For 8 single layers, the mean nearest-neighbour distance, work function and maximum atomic spin moment were calculated with PBE using SIESTA and are given below.

```
crystal     mean nearest-neighbour distance (Å)  work function (eV)  max. spin moment of an atom (μB)
CoPd5Cl2                                 2.6288                 5.7                               2.3
CoPd5Br2                                 2.6999                 5.2                               2.3
CrCo3S4Br4                               2.3290                 5.7                               2.7
VSnSe2S2                                 2.5075                 5.8                               1.1
FeRhO4                                   1.9148                 7.2                               2.1
CoPd5I2                                  2.7247                 4.5                               2.3
CrFeO4                                   1.9018                 7.0                               2.1
MnFeF4                                   2.1210                 4.9                               4.7
```

Values of maximum atomic spin moment extend from 1.1 μB, calculated for VSnSe2S2, up to 4.7 μB, calculated for MnFeF4. A larger maximum atomic spin moment is in general accompanied by a smaller work function. An exception is formed by CrCo3S4Br4 and CoPd5I2: CrCo3S4Br4 has the larger maximum atomic spin moment (2.7 μB against 2.3 μB), yet its work function is larger (5.7 eV against 4.5 eV).